Crystals of space group P3m1 that contain carbon: calculated volume per atom and formation energy

Using rev-vdW-DF2 as implemented in VASP, we computed the volume per atom and formation energy of 13 crystals of space group P3m1 that contain carbon. The table below summarizes these values.

| crystal | volume per atom (Å³) | formation energy (eV/atom) |
|---|---|---|
| GePbTeC | 21.70 | 0.345 |
| SiPb4C3 | 21.02 | 1.221 |
| Hf4Ge3Pb4C5 | 20.92 | 0.630 |
| VSi2SnC2 | 13.89 | 0.230 |
| Si4GePb2C5 | 14.54 | 0.347 |
| SiSn3C2 | 19.06 | 0.469 |
| Si7SnC4 | 14.04 | 0.128 |
| NbSiC2 | 12.41 | 0.059 |
| Si5GeSnC5 | 13.00 | −0.103 |
| GeAs2CS5 | 18.24 | 0.319 |
| Mo3Ge2Sn2C3 | 17.62 | 0.476 |
| Si3GeC2 | 13.99 | 0.119 |
| Ge2Te5SeC | 25.25 | 0.453 |

The largest volume per atom in the table belongs to Ge2Te5SeC (25.25 Å³), and the smallest belongs to NbSiC2 (12.41 Å³). In general, the volume per atom is larger where the formation energy is higher, although the trend is not strict. The trend does not hold for Mo3Ge2Sn2C3 and GePbTeC. Although the formation energy of Mo3Ge2Sn2C3, 0.476 eV/atom, is higher than that of GePbTeC, 0.345 eV/atom, its volume per atom is smaller, at 17.62 Å³ against 21.70 Å³. GePbTeC and Si4GePb2C5 have nearly the same formation energy (0.345 eV/atom and 0.347 eV/atom), but their volume per atom differs clearly, at 21.70 Å³ and 14.54 Å³. The 8 crystals that contain silicon have a mean volume per atom of 15.24 Å³, while the others average 20.75 Å³.